# Calculated Poisson's ratio, bulk modulus and maximum zone-centre phonon frequency without LO shift of crystals of space group Pmmm

The table below lists the Poisson's ratio, bulk modulus and maximum zone-centre phonon frequency without LO shift of 10 crystals of space group Pmmm, and every value in it was calculated with MACE-MPA-0 in MACE 0.3.16.

| crystal | Poisson's ratio | bulk modulus (GPa) | max. phonon at Γ, no LO shift (cm⁻¹) |
|---|---|---|---|
| CoNiRu2 | 0.286 | 264 | 213.95 |
| TiAlCoIr | 0.350 | 214 | 344.76 |
| Ca3SnSe4 | 0.250 | 46 | 201.96 |
| MnRu3 | 0.246 | 249 | 173.97 |
| Fe5Ni4Pt | 0.304 | 184 | 244.95 |
| MnFeNiCu | 0.283 | 151 | 271.01 |
| Ni2PdPt | 0.321 | 199 | 220.43 |
| Hf3VN4 | 0.297 | 258 | 512.63 |
| Ti2AlCu | 0.316 | 116 | 313.62 |
| Mg2Pb2Te3Se | 0.279 | 43 | 191.31 |

Reading down the column, we find that the maximum zone-centre phonon frequency without LO shift is highest for Hf3VN4, at 512.63 cm⁻¹, and lowest for MnRu3, at 173.97 cm⁻¹. The maximum zone-centre phonon frequency without LO shift and the Poisson's ratio generally go up together here: where the maximum zone-centre phonon frequency without LO shift is higher, the Poisson's ratio is usually higher too. The comparison of Hf3VN4 with Ni2PdPt goes against the trend. Although Hf3VN4 has the higher maximum zone-centre phonon frequency without LO shift of the two, 512.63 cm⁻¹ rather than 220.43 cm⁻¹, its Poisson's ratio is lower: 0.297 against 0.321.